### Results for crystals that contain sulfur: formation energy, band gap and density

Calculations with PBEsol in VASP 6.6.1 were carried out for 9 crystals that contain sulfur. The table gives the resulting formation energy, band gap and density. The mean atomic mass requires no calculation of the crystal, as it is fixed by the chemical formula.

```
crystal	formation energy (eV/atom)	mean atomic mass (u)	band gap (eV)	density (g/cm³)
HgSnPb3S5 (I4mm)	-0.42	110	0.00	7.502
ZnHg3S4 (Amm2)	-0.31	99	0.00	6.930
YTaS2O2 (R-3m)	-2.05	61	0.00	6.777
AuSbS2 (P3m1)	0.08	96	0.00	6.310
Ge3Sn2Se2S3 (Cm)	-0.32	71	0.17	5.219
AlCuSeS (I2_12_12_1)	-0.71	50	1.32	4.263
ScInB2S6 (R-3)	-0.77	37	1.24	3.272
Al3AsS3 (R3m)	-0.12	36	0.00	3.147
Ta3SbS10 (P4mm)	-0.27	70	0.00	3.127
```

A higher density mostly goes together with a higher mean atomic mass in this table. The tendency does not hold for YTaS2O2 and Ge3Sn2Se2S3: with 6.777 g/cm³ the density of YTaS2O2 is higher than the 5.219 g/cm³ of Ge3Sn2Se2S3, while the mean atomic mass of YTaS2O2, 61 u, is lower than that of Ge3Sn2Se2S3, 71 u. The atoms of Ge3Sn2Se2S3 occupy more room than those of YTaS2O2 (22.57 Å³ against 14.95 Å³ per atom). This accounts for the lower density of Ge3Sn2Se2S3, even though its atoms are heavier. With a density of 3.147 g/cm³, Al3AsS3 is close to Ta3SbS10 (3.127 g/cm³). Their mean atomic masses, however, are clearly different: 36 u for Al3AsS3 and 70 u for Ta3SbS10. The highest density in the table belongs to HgSnPb3S5 (7.502 g/cm³), the lowest to Ta3SbS10 (3.127 g/cm³).